# Density of states near the Fermi level and substitution energy across copper-doped crystals that contain silicon

The table below has 8 copper-doped crystals that contain silicon in it. The columns are density of states near the Fermi level and substitution energy. None of it is measured. It all comes from r2SCAN runs in VASP.

| crystal | crystal structure | defect | DOS within 0.4 eV of the Fermi level (states/eV per atom) | substitution energy (eV) |
|---|---|---|---|---|
| ZrNi2Si2 | I4/mmm | Cu-doped, cell of 25 atoms | 0.511 | 0.743 |
| CoSi | CsCl type | Cu-doped, cell of 32 atoms | 0.484 | 1.950 |
| NbSiAs | P4/nmm | Cu-doped, cell of 24 atoms | 0.310 | 0.985 |
| TiNiSi4 | P4/mmm | Cu-doped, cell of 24 atoms | 0.286 | 1.574 |
| CoIrSi4 | P4/mmm | Cu-doped, cell of 24 atoms | 0.258 | 1.819 |
| CoNiPt2Si4 | Pm | Cu-doped, cell of 32 atoms | 0.252 | 1.362 |
| Pd2Si | P-62m | Cu-doped, cell of 27 atoms | 0.176 | 0.871 |
| CoNiSi4 | P4/mmm | Cu-doped, cell of 24 atoms | 0.160 | 1.718 |

The substitution energy doesn't tell you much about the density of states near the Fermi level here. They aren't related in any clear way. For the density of states near the Fermi level, the two ends are Cu-doped ZrNi2Si2 at 0.511 states/eV per atom and Cu-doped CoNiSi4 at 0.160 states/eV per atom.

The defects are neutral. Their energies are for atoms exchanged with the pure elements.